Calculations with MACE-MPA-0, performed in MACE 0.3.16, provide the minimum optical phonon frequency and transverse speed of sound of the 11 crystals that contain ruthenium shown below.

```
crystal      structure  min. optical phonon at Γ (cm⁻¹)  transverse speed of sound (km/s)
Ba2AlRuO6        Fm-3m                            126.3                             3.421
Ba2NbRuO6        Fm-3m                            114.4                             3.121
Ni6Ru2Si3Ge       P3m1                             60.8                             1.873
TiTaNb2Ru4        Amm2                             84.7                             2.675
TiRu2Mo         P4/mmm                            106.6                             3.259
ScRuBi2O6           R3                             63.1                             2.240
TiTaRu2        Heusler                            145.2                             2.227
TaRuO4          P2_1/c                            -84.3                             3.167
AgRu3           P4/mmm                             86.9                             2.765
PtIrRuW           Pmm2                             92.5                             2.847
Al5Co2PtRu2       P4mm                             67.5                             3.467
```

At 145.2 cm⁻¹, TiTaRu2 has the highest minimum optical phonon frequency in the table, and TaRuO4, at -84.3 cm⁻¹, has the lowest. Knowing the minimum optical phonon frequency of a crystal in this table gives little indication of its transverse speed of sound. By convention, imaginary phonon frequencies are listed in the table as negative numbers. A structure with such a frequency is not stable in this form.